## Calculated change in volume per atom and distance to the site's neighbours of point defects in crystals that contain chromium

For 8 point defects in crystals that contain chromium, the change in volume per atom and distance to the site's neighbours listed here were calculated with MACE-MPA-0, using MACE 0.3.16.

| crystal | crystal structure | defect | change in volume (%) | mean distance to neighbours (Å) |
|---|---|---|---|---|
| CrAl5 | P6_322 | Fe-doped, cell of 36 atoms | -0.7 | 2.73 |
| TiCrN2 | P4/mmm | Mn-doped, cell of 32 atoms | 0.5 | 2.10 |
| SrCrO2 | P4/mmm | Sb-doped, cell of 32 atoms | 2.5 | 2.18 |
| NbCr2 | cubic Laves | 12.5% Ta | -0.1 | 2.91 |
| Cr2CdSe4 | spinel | Au-doped, cell of 28 atoms | -1.3 | 2.60 |
| CrAgO2 | R-3m | Hg-doped, cell of 28 atoms | 0.4 | 2.19 |
| CrMoC2 | P6_3/mmc | Nb-doped, cell of 32 atoms | 2.2 | 2.20 |
| MgMnCr4Se8 | F-43m | Ti-doped, cell of 28 atoms | 0.4 | 2.59 |

As a rule, the change in volume per atom tends to be smaller where the distance to the site's neighbours is larger. Against this tendency, NbCr2 with 12.5% Ta has a larger distance to the site's neighbours than Au-doped Cr2CdSe4 (2.91 Å against 2.60 Å) but a larger change in volume per atom (-0.1 % against -1.3 %). Au-doped Cr2CdSe4 and Ti-doped MgMnCr4Se8 have nearly the same distance to the site's neighbours (2.60 Å and 2.59 Å) but clearly different changes in volume per atom (-1.3 % and 0.4 %).